# Calculated volume per atom and lattice parameter b of crystals of space group P2_1/m that contain sulfur

Calculations with r2SCAN+rVV10, run in the unnamed plane-wave code, supplied the volume per atom and lattice parameter b of the 7 crystals of space group P2_1/m that contain sulfur collected in the table below.

<table>
<tr><th>crystal</th><th>volume per atom (Å³)</th><th>b (Å)</th></tr>
<tr><td>ReWTeS3</td><td>20.0</td><td>3.2001</td></tr>
<tr><td>WMoTeS3</td><td>20.2</td><td>3.2559</td></tr>
<tr><td>WSnTeS3</td><td>23.3</td><td>3.2952</td></tr>
<tr><td>TiS3</td><td>18.6</td><td>3.4048</td></tr>
<tr><td>Ge2SeS</td><td>22.4</td><td>3.7099</td></tr>
<tr><td>Ge2TeS</td><td>24.6</td><td>3.9236</td></tr>
<tr><td>Sn3Se3S</td><td>26.1</td><td>3.9550</td></tr>
</table>

The volume per atom spans a range from 18.6 Å³ for TiS3 up to 26.1 Å³ for Sn3Se3S. There is a general trend linking the two properties. Crystals whose lattice parameter b is larger mostly have a volume per atom that is larger too. The comparison between TiS3 and WMoTeS3 breaks the pattern. The lattice parameter b is 3.4048 Å for TiS3 and 3.2559 Å for WMoTeS3, but the volume per atom of TiS3, 18.6 Å³, is smaller than the 20.2 Å³ found for WMoTeS3.